For 10 sheets that contain bromine, minimum direct gap and mean nearest-neighbour distance were calculated with rev-vdW-DF2, using VASP 6.6.1. The table gives the results.

| crystal | form | minimum direct gap (eV) | mean nearest-neighbour distance (Å) |
|---|---|---|---|
| Ge2PBr | 2 layers | 1.187 | 2.500 |
| Bi2BrClO2 | 2 layers | 2.779 | 2.599 |
| Ag2IBr | turned 180°, I over Br | 1.121 | 2.785 |
| CdBr2 | parallel, Br over Br | 2.943 | 2.802 |
| CdPbBr4 | single layer | 3.274 | 2.856 |
| In2BrCl | 2 layers | 1.594 | 2.941 |
| InBr | 2 layers | 1.692 | 3.026 |
| PbBr2 | parallel, Br over a deeper Br | 2.690 | 3.058 |
| La2GeBr2 | 2 layers | 0.448 | 3.070 |
| In2IBr | single layer | 1.952 | 3.114 |

Here the minimum direct gap varies without a clear connection to the mean nearest-neighbour distance. Ag2IBr and CdBr2 have nearly the same mean nearest-neighbour distance, 2.785 Å and 2.802 Å. Their minimum direct gap differs clearly: 1.121 eV against 2.943 eV. The mean nearest-neighbour distance ranges from 2.500 Å for Ge2PBr to 3.114 Å for In2IBr.